**Computed work function and density of states near the Fermi level for a set of films that contain nitrogen**

Calculations with PBE in GPAW gave the work function and density of states near the Fermi level of 15 films that contain nitrogen, which the table reports.

| crystal | crystal structure | film | work function (eV) | DOS within 0.2 eV of the Fermi level (states/eV per atom) |
|---|---|---|---|---|
| Nb3VN4(11-20) | P-6m2 | 5.8 Å | 3.97 | 0.7 |
| HfN(110) | rock salt | 6.4 Å | 3.51 | 0.4 |
| FeN(110) | zinc blende | 9.0 Å | 5.01 | 0.7 |
| TaN(10-10) | – | 8 Å, Ta at the surface | 4.32 | 0.4 |
| InW2N3(10-10) | – | 8 Å, In at the surface | 3.68 | 0.4 |
| HfTi2N3(001) | Immm | 9.3 Å | 3.27 | 0.4 |
| Hf4N3(100) | I4/mmm | 11.3 Å | 2.82 | 0.5 |
| TiN(001) | rock salt | 10.6 Å | 2.87 | 0.4 |
| Ta2WN3(11-20) | – | 9 Å, W at the surface | 4.75 | 0.5 |
| Mo3P2N(11-20) | – | 10 Å, N at the surface | 4.00 | 0.8 |
| Zr3TiN2(010) | Amm2 | 15.4 Å | 3.36 | 0.8 |
| ZrN(110) | rock salt | 9.8 Å | 2.77 | 0.4 |
| Ta2VN3(11-20) | – | 9 Å, V at the surface | 4.03 | 0.3 |
| Zr3Ti2N5(100) | C2/m | 7.1 Å | 2.73 | 0.5 |
| VN(11-20) | WC type | 8.2 Å | 4.07 | 0.6 |

The density of states near the Fermi level and the work function appear unrelated in these data. A mean work function of 2.95 eV is found for the 3 crystals that contain zirconium, compared with 3.86 eV for the rest. The work function ranges from 2.73 eV for Zr3Ti2N5(100) to 5.01 eV for FeN(110).